### Crystals that contain tin, with densities

We calculated the densities of 11 crystals that contain tin with r2SCAN+rVV10, using VASP. The table collects the results. The mean atomic mass is read off the formula. It is not an output of the calculations.

| crystal | structure | mean atomic mass (u) | density (g/cm³) |
|---|---|---|---|
| SnS2 | CdI2 type | 60.9 | 4.394 |
| Sn3SeS5 | P3m1 | 66.2 | 4.667 |
| SnS | Cmcm | 75.4 | 5.235 |
| VSn2Se5S | Cm | 79.5 | 5.414 |
| SnBiSbS4 | R3m | 82.5 | 5.516 |
| Sn2SeS | Pmc2_1 | 87.1 | 5.565 |
| SnP | rock salt | 74.8 | 5.858 |
| BaSn2 | CdI2 type | 124.9 | 5.883 |
| ReSnS4 | P2/m | 72.2 | 5.918 |
| Sn6Te2Se3S | C2/m | 103.0 | 6.125 |
| ScPdSn | half-Heusler | 90.0 | 6.985 |

The density ranges from 4.394 g/cm³ for SnS2 up to 6.985 g/cm³ for ScPdSn. Crystals with a higher density mostly have a higher mean atomic mass too. Compare ReSnS4 and SnBiSbS4. The density of ReSnS4 is higher, 5.918 g/cm³ against 5.516 g/cm³, but its mean atomic mass is lower: 72.2 u against 82.5 u. Compared with ReSnS4, SnBiSbS4 has heavier atoms and still the lower density. That follows from the room its atoms take up, 24.8 Å³ against 20.3 Å³, since density is mean atomic mass divided by volume per atom.